### Volume per atom and density computed for crystals of space group P-6m2 that contain carbon

Below are calculated values of the volume per atom and density for 10 crystals of space group P-6m2 that contain carbon, obtained with r2SCAN in VASP. The mean atomic mass needs no calculation, as it follows from the formula alone.

| crystal | volume per atom (Å³) | mean atomic mass (u) | density (g/cm³) |
|---|---|---|---|
| KMgCO3F | 12.401 | 20.34 | 2.72 |
| KCaCO3F | 14.300 | 22.60 | 2.62 |
| KSrCO3F | 16.095 | 29.39 | 3.03 |
| Na4SrSeC | 24.381 | 38.65 | 2.63 |
| TiNbCN | 12.234 | 41.70 | 5.66 |
| Fe4AsC2Cl | 11.514 | 44.72 | 6.45 |
| Ti4AlSnC2 | 14.397 | 45.15 | 5.21 |
| WMo6C7 | 10.390 | 60.26 | 9.63 |
| Ta2W3CN4 | 10.615 | 98.15 | 15.35 |
| HfRuWC | 13.781 | 118.85 | 14.32 |

On the whole, crystals with a higher density tend to have a smaller volume per atom, although the trend is not without exceptions. KSrCO3F and KCaCO3F run against this tendency. Although the density of KSrCO3F is higher, 3.03 g/cm³ as against 2.62 g/cm³, its volume per atom (16.095 Å³) is larger than that of KCaCO3F (14.300 Å³). Density is the mean atomic mass divided by the volume per atom, and this explains why KSrCO3F is denser than KCaCO3F despite its larger volume per atom: its atoms are heavier on average, 29.39 u compared with 22.60 u. The comparison of Ti4AlSnC2 and KMgCO3F does not fit the tendency either, since Ti4AlSnC2 has the higher density, 5.21 g/cm³ against 2.72 g/cm³, while its volume per atom is larger, 14.397 Å³ against 12.401 Å³ for KMgCO3F. The higher density of Ti4AlSnC2 compared with KMgCO3F comes from its heavier atoms, with a mean atomic mass of 45.15 u against 20.34 u. Since density is mean atomic mass over volume per atom, this more than makes up for the larger volume per atom of Ti4AlSnC2. Going down the group in the series KMgCO3F 12.401 Å³, KCaCO3F 14.300 Å³, KSrCO3F 16.095 Å³, the volume per atom rises at every step. Although the density is almost identical for KCaCO3F (2.62 g/cm³) and Na4SrSeC (2.63 g/cm³), the volume per atom is 14.300 Å³ for the former and 24.381 Å³ for the latter. At one end of the range sits Na4SrSeC, whose volume per atom is 24.381 Å³, and at the other end sits WMo6C7, with 10.390 Å³.